The table below lists the volume per atom and net spin moment per atom of 19 crystals that contain nickel, all calculated with r2SCAN in VASP.

```json
[
  {"crystal": "Ni4Cu5Pt", "structure": "P4/mmm", "volume per atom (Å³)": 11.5, "net moment per atom (μB)": 0.1},
  {"crystal": "NaNiO2", "structure": "C2/m", "volume per atom (Å³)": 9.7, "net moment per atom (μB)": 0.2},
  {"crystal": "FeNi2Pd", "structure": "P4/mmm", "volume per atom (Å³)": 12.1, "net moment per atom (μB)": 1.3},
  {"crystal": "Co7Ni", "structure": "Pmm2", "volume per atom (Å³)": 10.6, "net moment per atom (μB)": 1.6},
  {"crystal": "NaNiF3", "structure": "cubic perovskite", "volume per atom (Å³)": 12.1, "net moment per atom (μB)": 0.0},
  {"crystal": "CoNi2Cu2", "structure": "R3m", "volume per atom (Å³)": 10.9, "net moment per atom (μB)": 0.6},
  {"crystal": "La2CrNiO6", "structure": "Fm-3m", "volume per atom (Å³)": 11.5, "net moment per atom (μB)": 0.4},
  {"crystal": "Cs4CdNi3F12", "structure": "R-3m", "volume per atom (Å³)": 16.6, "net moment per atom (μB)": 0.3},
  {"crystal": "Co2NiRhRu", "structure": "Cm", "volume per atom (Å³)": 12.1, "net moment per atom (μB)": 1.2},
  {"crystal": "TaCo2Ni", "structure": "R-3m", "volume per atom (Å³)": 11.9, "net moment per atom (μB)": 0.2},
  {"crystal": "NiF2", "structure": "P4_2/mnm", "volume per atom (Å³)": 11.0, "net moment per atom (μB)": 0.0},
  {"crystal": "LaNi2Pd3", "structure": "Cmmm", "volume per atom (Å³)": 16.8, "net moment per atom (μB)": 0.2},
  {"crystal": "Co6NiPd", "structure": "Pmm2", "volume per atom (Å³)": 11.3, "net moment per atom (μB)": 1.5},
  {"crystal": "Fe3NiPdPt", "structure": "P4mm", "volume per atom (Å³)": 13.2, "net moment per atom (μB)": 1.8},
  {"crystal": "Ba2NiF6", "structure": "I4/mmm", "volume per atom (Å³)": 14.8, "net moment per atom (μB)": 0.2},
  {"crystal": "Ta2NiO6", "structure": "P4_2/mnm", "volume per atom (Å³)": 11.3, "net moment per atom (μB)": 0.2},
  {"crystal": "Co5Ni2Si2Ge2", "structure": "P3m1", "volume per atom (Å³)": 11.7, "net moment per atom (μB)": 0.3},
  {"crystal": "NiF3", "structure": "R-3", "volume per atom (Å³)": 10.6, "net moment per atom (μB)": 0.2},
  {"crystal": "Mn2Ni9Pt", "structure": "Cmmm", "volume per atom (Å³)": 11.5, "net moment per atom (μB)": 1.2}
]
```

The largest volume per atom belongs to LaNi2Pd3 (16.8 Å³), the smallest volume per atom to NaNiO2 (9.7 Å³). In this table the net spin moment per atom and the volume per atom show no clear relation to each other.